The density and volume per atom of crystals of space group P-43m

Calculations with PBE in VASP yield the density and volume per atom of the 15 crystals of space group P-43m in the table. Unlike the other columns, the mean atomic mass is fixed by the formula alone.

| crystal | mean atomic mass (u) | density (g/cm³) | volume per atom (Å³) |
|---|---|---|---|
| Cs4In | 129.3 | 2.2 | 97.63 |
| RuBrCl4 | 53.8 | 2.5 | 35.95 |
| In4Sb3As | 112.4 | 5.4 | 34.74 |
| AlSn4 | 100.4 | 5.5 | 30.16 |
| AlGa3Sb4 | 90.4 | 5.0 | 30.08 |
| CdHg3S4 | 105.3 | 6.5 | 26.80 |
| HgSe4 | 103.3 | 6.4 | 26.67 |
| Al7Cu | 31.6 | 2.0 | 25.68 |
| Al4Ga3 | 45.3 | 3.3 | 22.52 |
| AlP7 | 30.5 | 2.5 | 20.08 |
| Ga4P3N | 48.2 | 4.4 | 18.30 |
| ZrTa3N4 | 86.3 | 8.3 | 17.25 |
| CaAlO4 | 21.8 | 2.2 | 16.49 |
| Cu4Si3 | 48.3 | 5.1 | 15.81 |
| Ga3N4 | 37.9 | 4.6 | 13.63 |

A higher mean atomic mass mostly goes with a larger volume per atom. A counterexample is CdHg3S4, whose mean atomic mass of 105.3 u is higher than the 53.8 u of RuBrCl4, while its volume per atom, 26.80 Å³, is smaller than the 35.95 Å³ found for RuBrCl4. The volume per atom of Cs4In, 97.63 Å³, is the largest in the table, and that of Ga3N4, 13.63 Å³, is the smallest.

Volumes from PBE are usually slightly larger than measured ones, which makes the densities slightly too low.